Listed are 9 point defects in crystals that contain silver together with their maximum shift of a host atom, outward shift of the neighbours and defect formation energy. The values were calculated in the unnamed plane-wave code with PBE.

```
crystal	crystal structure	defect	max. shift of a host atom (Å)	mean outward shift of neighbours (Å)	defect formation energy (eV)
CuAgAu3Sn3	Pm	Au vacancy (site 3 of 3), cell of 31 atoms	0.74	-0.2	0.9
InAgSe2	I-42d	In vacancy, cell of 31 atoms	0.22	-0.1	3.4
Ag3Sb	Pmmn	Sb vacancy, cell of 31 atoms	0.17	-0.1	0.8
AgAu7	Fm-3m	Au vacancy (next to 12 Au), cell of 31 atoms	0.06	-0.1	0.5
InAg3	Cu3Au type	Ag vacancy, cell of 31 atoms	0.10	0.0	0.5
Ag	fcc	Ag vacancy, cell of 26 atoms	0.03	0.0	0.9
Co3Ag3Sn2	R-3m	Sn vacancy, cell of 31 atoms	0.50	0.0	1.9
Ti6AgAu	Fm-3m	Ag-on-Ti antisite, cell of 32 atoms	0.01	0.0	0.2
Ni3Cu2AgSn2	Cmmm	Sn-on-Cu antisite (next to 8 Ni and 4 Sn), cell of 32 atoms	0.22	0.0	1.0
```

- For most pairs of crystals in the table, the one with the higher defect formation energy also has the larger maximum shift of a host atom.
- One departure from this pattern concerns the In vacancy in InAgSe2 and the Au vacancy in CuAgAu3Sn3. The defect formation energy of the In vacancy in InAgSe2 is higher (3.4 eV against 0.9 eV), while its maximum shift of a host atom is smaller (0.22 Å against 0.74 Å).
- Separating the 3 crystals that contain gold from the others gives mean defect formation energy values of 0.5 eV and 1.4 eV respectively.
- The highest defect formation energy in the table belongs to the In vacancy in InAgSe2 (3.4 eV), the lowest to the Ag-on-Ti antisite in Ti6AgAu (0.2 eV).

The energies listed apply to neutral defects, where atoms are exchanged with the pure elements.